The following 9 crystals that contain rhenium are listed with their mean nearest-neighbour distance and density, as calculated with optB88-vdW in the program CP2K. Unlike the other columns, the mean atomic mass is not calculated but taken from the formula of each crystal.

```
crystal            mean nearest-neighbour distance (Å)  density (g/cm³)  mean atomic mass (u)
ReWTe2Se2 (P3m1)                                2.6267             8.94                 130.5
ReMo3Te8 (Pmm2)                                 2.7485             7.62                 124.6
Re2TeSe3 (P3m1)                                 2.5774             8.97                 122.8
ReTeS (F-43m)                                   2.5208             8.63                 115.3
ReWMo2P4I4 (Pm)                                 2.5332             6.95                  99.5
Re3SnSe2S6 (Pm)                                 2.4451             7.00                  85.6
NbReSe2S2 (P-6m2)                               2.5208             6.72                  83.5
ReW2S6 (Cm)                                     2.4135             7.59                  82.9
Ta2NbReS8 (P3m1)                                2.4669             6.38                  74.8
```

The mean nearest-neighbour distance ranges from 2.4135 Å for ReW2S6 to 2.7485 Å for ReMo3Te8. There is a tendency for a higher mean atomic mass to go with a larger mean nearest-neighbour distance. The trend does not hold everywhere. Compared with ReMo3Te8, ReWTe2Se2 has a higher mean atomic mass (130.5 u against 124.6 u), but its mean nearest-neighbour distance is smaller (2.6267 Å against 2.7485 Å).